Results for point defects in crystals that contain antimony: change in volume per atom and distance to the site's neighbours

This entry records change in volume per atom and distance to the site's neighbours of 13 point defects in crystals that contain antimony. The values were calculated with PBEsol, using VASP.

```
crystal	crystal structure	defect	change in volume (%)	mean distance to neighbours (Å)
La4Sb3	I-43d	8.33% Pb	0.6	3.350
AlSb	zinc blende	12.5% Pb	4.1	2.906
ZnSb	Pbca	Te-doped, cell of 32 atoms	0.4	2.826
GaInSb2	R3m	Sn-doped, cell of 28 atoms	1.0	2.826
PtBiSb	R3	12.5% In	-0.5	2.798
AlGa2Sb2As	P3m1	Sn-doped, cell of 24 atoms	2.3	2.758
GaSb	zinc blende	25% Cd	3.6	2.739
Al4Sb3P	Cm	16.7% Te	0.1	2.734
AlGaIn2Sb4	Pmm2	Si-doped, cell of 32 atoms	0.8	2.642
Al7Sb6As	R3m	14.3% Zn	-1.0	2.641
PtSb2	Pa-3	Ir-doped, cell of 24 atoms	-0.4	2.638
In4SbP3	P-43m	N-doped, cell of 32 atoms	-2.9	2.237
CdSb2O6	P-31m	As-doped, cell of 27 atoms	-2.2	1.868
```

The change in volume per atom ranged from -2.9 % for N-doped In4SbP3 to 4.1 % for AlSb with 12.5% Pb. A tendency showed between distance to the site's neighbours and change in volume per atom: the two mostly rose together. La4Sb3 with 8.33% Pb and GaSb with 25% Cd did not fit the tendency. La4Sb3 with 8.33% Pb had the larger distance to the site's neighbours, 3.350 Å against 2.739 Å, and still the smaller change in volume per atom, 0.6 % against 3.6 %. Another exception was found for PtBiSb with 12.5% In and Si-doped AlGaIn2Sb4. The distance to the site's neighbours of PtBiSb with 12.5% In was larger (2.798 Å against 2.642 Å for Si-doped AlGaIn2Sb4), but its change in volume per atom of -0.5 % was smaller than the 0.8 % of Si-doped AlGaIn2Sb4. Crystals that contain gallium, 4 in all, averaged 1.9 % in change in volume per atom, against -0.2 % for the remaining ones.